Calculations with LAK in VASP gave the density of states near the Fermi level and Fermi velocity of 12 crystals of three elements, which are collected in the table below. These calculations were based on structures that had earlier been relaxed with r2SCAN. No calculation was needed for the mean atomic mass, which was derived from the formula of each crystal.

<table>
<tr><th>crystal</th><th>mean atomic mass (u)</th><th>DOS within 0.2 eV of the Fermi level (states/eV per atom)</th><th>mean Fermi velocity (×10⁵ m/s)</th></tr>
<tr><td>AlCoNi (half-Heusler)</td><td>48.2</td><td>1.2</td><td>2.6</td></tr>
<tr><td>TiAlCo (half-Heusler)</td><td>44.6</td><td>1.0</td><td>3.5</td></tr>
<tr><td>AlCoAg (half-Heusler)</td><td>64.6</td><td>0.8</td><td>4.6</td></tr>
<tr><td>LiMoSe2 (R-3m)</td><td>65.2</td><td>0.8</td><td>3.2</td></tr>
<tr><td>TiNbGe2 (Cmmm)</td><td>71.5</td><td>0.5</td><td>4.5</td></tr>
<tr><td>CuAuO2 (R-3m)</td><td>73.1</td><td>0.5</td><td>3.4</td></tr>
<tr><td>ZrTiSi2 (Pmmm)</td><td>48.8</td><td>0.4</td><td>5.1</td></tr>
<tr><td>ZrTiN2 (R-3m)</td><td>41.8</td><td>0.4</td><td>6.8</td></tr>
<tr><td>ZrVN2 (P4/mmm)</td><td>42.5</td><td>0.3</td><td>4.6</td></tr>
<tr><td>Li2InCu (F-43m)</td><td>48.1</td><td>0.3</td><td>10.7</td></tr>
<tr><td>InAuGe (half-Heusler)</td><td>128.1</td><td>0.3</td><td>10.0</td></tr>
<tr><td>SrCuO2 (P4/mmm)</td><td>45.8</td><td>0.2</td><td>6.9</td></tr>
</table>

Of the crystals in the table, Li2InCu had the highest Fermi velocity, at 10.7 ×10⁵ m/s, and AlCoNi the lowest, at 2.6 ×10⁵ m/s. On the whole, where the density of states near the Fermi level was higher, the Fermi velocity was lower. One exception was ZrTiN2, whose density of states near the Fermi level of 0.4 states/eV per atom was higher than the 0.3 states/eV per atom of ZrVN2, while its Fermi velocity, 6.8 ×10⁵ m/s, was higher than that of ZrVN2, 4.6 ×10⁵ m/s.